Crystals of three elements: bulk modulus, shear modulus and mean nearest-neighbour distance

This entry collects calculated values of the bulk modulus, shear modulus and mean nearest-neighbour distance for 15 crystals of three elements. All calculations were carried out in VASP at the N12 level.

```
crystal          structure  bulk modulus (GPa)  shear modulus (GPa)  mean nearest-neighbour distance (Å)
MgHgTe2              I-42d               36.15                   13                                 2.79
LiGaSe2              I-42d               39.03                   19                                 2.44
InCuSe2               P3m1               49.89                   19                                 2.47
AlAuTe2              I-42d               54.02                   21                                 2.65
Al3BiAs2              Imm2               61.72                   35                                 2.48
Al3SbAs2              Imm2               67.18                   38                                 2.47
Al3As2P               Imm2               81.13                   45                                 2.37
BeCu3S4              P-43m               95.66                   34                                 2.12
BaTiO3                 R3m              109.80                   49                                 2.04
LuAuO2            P6_3/mmc              130.59                   34                                 2.07
BaGeO3    cubic perovskite              158.98                  116                                 2.11
MgTiO3                 R3c              170.51                   83                                 1.87
BaTiO3    cubic perovskite              178.13                  115                                 2.15
BaSiO3    cubic perovskite              204.38                  136                                 2.03
MgSiO3                 R3c              241.24                  155                                 1.79
```

The mean nearest-neighbour distance and the bulk modulus tend to move in opposite directions: where the mean nearest-neighbour distance is larger, the bulk modulus is mostly lower. BaTiO3 (cubic perovskite) and BaTiO3 (R3m) illustrate that the relation is not strict: BaTiO3 (cubic perovskite) has the larger mean nearest-neighbour distance of the two (2.15 Å against 2.04 Å), yet the higher bulk modulus (178.13 GPa against 109.80 GPa). A similar mean nearest-neighbour distance does not imply a similar bulk modulus: BeCu3S4 and BaTiO3 (cubic perovskite), at 2.12 Å and 2.15 Å, have bulk modulus values of 95.66 GPa and 178.13 GPa. Of all entries, the mean nearest-neighbour distance is largest for MgHgTe2 and smallest for MgSiO3, the values being 2.79 Å and 1.79 Å respectively.